For 8 crystals of space group P4/nmm I calculated the volume per atom and maximum atomic spin moment with PBE, using VASP, and collected the results below.

| crystal | volume per atom (Å³) | max. spin moment of an atom (μB) |
|---|---|---|
| SrNi2AuGe | 18.66 | 0.00 |
| SrGaNi2Au | 18.81 | 0.00 |
| LaCoCuSn2 | 21.12 | 0.00 |
| YTiSi | 20.59 | 0.24 |
| BaCoPtSn2 | 23.63 | 0.77 |
| NaMnP | 16.64 | 1.52 |
| SrFe3Ge | 17.60 | 2.22 |
| La2MnGa2Co | 22.08 | 3.31 |

Sorting by volume per atom tells little about maximum atomic spin moment. The two look unrelated in this set. The volume per atom runs from 16.64 Å³ for NaMnP up to 23.63 Å³ for BaCoPtSn2.